The table below lists the work function, density of states near the Fermi level and surface energy of 8 films with (110) faces. I calculated all values with PBEsol in VASP.

| crystal | crystal structure | film | work function (eV) | DOS within 0.2 eV of the Fermi level (states/eV per atom) | surface energy (J/m²) |
|---|---|---|---|---|---|
| AlIr(110) | CsCl type | 4.2 Å | 5.09 | 0.755 | 2.428 |
| FePt2Mo(110) | P4/mmm | 5.7 Å | 4.97 | 0.972 | 2.803 |
| InP(110) | rock salt | 9.7 Å | 4.67 | 0.545 | 0.765 |
| AlCu2Ag2(110) | I4mm | 6.3 Å | 4.63 | 0.371 | 1.257 |
| Al4Pt(110) | I4/m | 13.1 Å | 4.44 | 0.395 | 0.820 |
| Ti2ZnSn(110) | Pmmm | 11.8 Å | 4.27 | 1.061 | 1.390 |
| Zr2ZnPt(110) | P4mm | 7.1 Å | 4.09 | 0.811 | 1.625 |
| LiPb(110) | CsCl type | 12.4 Å | 3.73 | 0.340 | 0.528 |

A higher surface energy usually goes with a higher density of states near the Fermi level here. AlIr(110) and Ti2ZnSn(110) go against this: with 2.428 J/m² against 1.390 J/m², AlIr(110) has the higher surface energy, while its density of states near the Fermi level (0.755 states/eV per atom) is lower than that of Ti2ZnSn(110) (1.061 states/eV per atom).

Comparing AlCu2Ag2(110) with InP(110) gives another exception. With 1.257 J/m² against 0.765 J/m², the surface energy of AlCu2Ag2(110) is higher, whereas its density of states near the Fermi level is lower: 0.371 states/eV per atom against 0.545 states/eV per atom. The surface energy ranges from 0.528 J/m² for LiPb(110) to 2.803 J/m² for FePt2Mo(110).